For 9 films that contain nickel, PBEsol calculations in GPAW yield the maximum atomic spin moment and mean nearest-neighbour distance shown in the table.

| crystal | crystal structure | film | max. spin moment of an atom (μB) | mean nearest-neighbour distance (Å) |
|---|---|---|---|---|
| Co2Ni3(111) | – | 10 Å, Co at the surface | 1.776 | 2.426 |
| CoNi2(0001) | CdI2 type | 6.0 Å | 1.782 | 2.425 |
| Co2NiCu(100) | I4/mmm | 3.4 Å | 1.815 | 2.333 |
| Fe3Ni(111) | Cu3Au type | 6.0 Å | 2.654 | 2.466 |
| Fe2Ni3(001) | – | 9 Å, Fe at the surface | 2.676 | 2.449 |
| FeNi(100) | P4/nmm | 6.1 Å | 2.803 | 2.387 |
| MnNi2Sb(110) | Heusler | 6.3 Å | 3.667 | 2.520 |
| FeNiF4(010) | Cmmm | 10.1 Å | 3.786 | 2.009 |
| MnFeNiPd(110) | P4mm | 5.7 Å | 3.847 | 2.468 |

The maximum atomic spin moment gives no useful indication of the mean nearest-neighbour distance here. The maximum atomic spin moment hardly separates FeNiF4(010) (3.786 μB) from MnFeNiPd(110) (3.847 μB), while the mean nearest-neighbour distance does: 2.009 Å against 2.468 Å. The 3 crystals that contain cobalt have a mean maximum atomic spin moment of 1.791 μB, the others 3.239 μB.